# Mean nearest-neighbour distance, minimum direct gap and surface energy for films that contain aluminium: calculated values

Below, the mean nearest-neighbour distance, minimum direct gap and surface energy are listed for 12 films that contain aluminium. These values were obtained from calculations with PBE in GPAW.

| crystal | crystal structure | film | mean nearest-neighbour distance (Å) | minimum direct gap (eV) | surface energy (J/m²) |
|---|---|---|---|---|---|
| AlGaS3(100) | C2/m | 7.6 Å | 2.319 | 1.35 | 0.140 |
| AlInSbAs(11-20) | R3m | 8.7 Å | 2.595 | 1.03 | 0.350 |
| AlIn2SbAs2(100) | Imm2 | 4.4 Å | 2.569 | 1.30 | 0.380 |
| AlGaSbAs(11-20) | P3m1 | 8.5 Å | 2.519 | 1.15 | 0.413 |
| AlIn4As5(010) | Cm | 8.6 Å | 2.583 | 0.96 | 0.477 |
| AlGa3SbAs3(11-20) | P3m1 | 6.2 Å | 2.498 | 0.64 | 0.492 |
| AlGa2As3(100) | I-4m2 | 8.1 Å | 2.472 | 1.33 | 0.611 |
| BaAl2P2(11-20) | P6_3/mmc | 7.9 Å | 2.493 | 0.76 | 0.629 |
| BaAl2Si2(010) | Pnma | 8.5 Å | 2.636 | 0.51 | 0.765 |
| AlGa4As5(100) | I-4 | 9.1 Å | 2.521 | 1.07 | 0.857 |
| AlP(110) | zinc blende | 13.6 Å | 2.363 | 1.43 | 0.900 |
| AlB2N3(010) | Cm | 5.3 Å | 1.527 | 2.49 | 1.292 |

- The largest minimum direct gap in the table is found for AlB2N3(010) (2.49 eV), and the smallest for BaAl2Si2(010) (0.51 eV).
- A tendency can be seen for the mean nearest-neighbour distance to be smaller where the minimum direct gap is larger.
- An exception is seen with AlIn2SbAs2(100) and BaAl2P2(11-20): AlIn2SbAs2(100) has the larger minimum direct gap (1.30 eV against 0.76 eV), yet its mean nearest-neighbour distance (2.569 Å) is larger than that of BaAl2P2(11-20) (2.493 Å).